Comparing net spin moments per atom across crystals of space group Pmmn

The table gives calculated net spin moments per atom for 8 crystals of space group Pmmn. The calculations were done in VASP 6.6.1 at the r2SCAN level. For the crystal structures we relied on a previous relaxation done with PBEsol. Unlike the other columns, the mean atomic mass is taken from the formula and not from the calculations.

| crystal | net moment per atom (μB) | mean atomic mass (u) |
|---|---|---|
| NiPd | 0.56 | 83 |
| CoPd | 1.15 | 83 |
| Mn3Fe3Ge2 | 1.72 | 60 |
| Fe2TeSe | 1.18 | 80 |
| CrAl2N3 | 0.50 | 25 |
| NiPt | 0.61 | 127 |
| FeNi | 1.71 | 57 |
| FeNi3 | 1.25 | 58 |

For these crystals, the net spin moment per atom does not follow the mean atomic mass in any obvious way. The largest net spin moment per atom we found belongs to Mn3Fe3Ge2, at 1.72 μB. The smallest belongs to CrAl2N3, at 0.50 μB.